Table of ionisation energy, band gap, surface energy and mean nearest-neighbour distance for films that contain zinc

For each of 8 films that contain zinc, the table shows the ionisation energy, band gap, surface energy and mean nearest-neighbour distance. These figures were computed with PBEsol, using GPAW 26.7.0.

```
crystal           crystal structure    film  ionisation energy (eV)  band gap (eV)  surface energy (J/m²)  mean nearest-neighbour distance (Å)
BaSrZnAs2(11-20)               P3m1   6.6 Å                     3.8          0.944                    0.5                                 2.72
ZnBi(001)                      Pbca   4.1 Å                     4.1          0.610                    0.3                                 2.59
ZnTe(10-10)                  P6_3mc  11.1 Å                     5.1          1.310                    0.4                                 2.57
NaZnP(100)                   P4/nmm   6.0 Å                     3.9          0.462                    0.7                                 2.56
ZnSe(10-10)                wurtzite   3.4 Å                     5.7          2.287                    0.3                                 2.37
Zn3TeSeS(100)                  Imm2   4.0 Å                     5.2          1.921                    0.3                                 2.34
Zn2CdHgS4(010)                   Cm   3.9 Å                     6.2          2.406                    0.3                                 2.30
BaZnSO(100)                    Cmcm   7.8 Å                     4.6          1.982                    0.8                                 2.21
```

As a rule here, the band gap is larger in crystals whose ionisation energy is higher. Not every crystal fits. ZnBi(001) has the higher ionisation energy (4.1 eV, against 3.8 eV for BaSrZnAs2(11-20)) but the smaller band gap (0.610 eV, against 0.944 eV). Zn2CdHgS4(010) has the highest ionisation energy in the table, 6.2 eV. The lowest ionisation energy belongs to BaSrZnAs2(11-20), at 3.8 eV. Splitting the table helps here. The 3 crystals that contain sulfur have a mean ionisation energy of 5.3 eV, the others one of 4.5 eV.